**Computed density, band gap and mean nearest-neighbour distance for crystals that contain gallium**

We calculated the density, band gap and mean nearest-neighbour distance of 9 crystals that contain gallium with PW91, using VASP, and list them in the following table. The listed mean atomic mass derives from composition alone, not from the calculations. As PW91 usually gives slightly larger volumes than measured, the densities here are likely slightly too low.

| crystal | mean atomic mass (u) | density (g/cm³) | band gap (eV) | mean nearest-neighbour distance (Å) |
|---|---|---|---|---|
| GaInCdO4 (Imma) | 52 | 6.506 | 1.050 | 2.0860 |
| AlGa2As2N (Imm2) | 55 | 4.890 | 0.000 | 2.2416 |
| LiGaS2 (I-42d) | 35 | 2.856 | 2.918 | 2.3398 |
| LiGaSeS (I2_12_12_1) | 47 | 3.518 | 2.449 | 2.3829 |
| NaGaS2 (I-42d) | 39 | 2.757 | 2.588 | 2.4261 |
| AlGa3SbAs2P (Pm) | 67 | 4.592 | 0.287 | 2.4681 |
| Ga3InSb2As2 (P3m1) | 90 | 5.245 | 0.000 | 2.5997 |
| Nb3Ga (Pm-3n) | 87 | 8.323 | 0.000 | 2.6667 |
| GaAlSb2 (R3m) | 85 | 4.691 | 0.157 | 2.6929 |

Across the table, a larger band gap generally occurs with a lower density. GaInCdO4 runs against this trend: its band gap is larger than that of AlGa2As2N (1.050 eV against 0.000 eV), yet its density is higher (6.506 g/cm³ against 4.890 g/cm³). Averaged over the 3 crystals that contain sulfur, the density is 3.044 g/cm³, against 5.708 g/cm³ for the rest.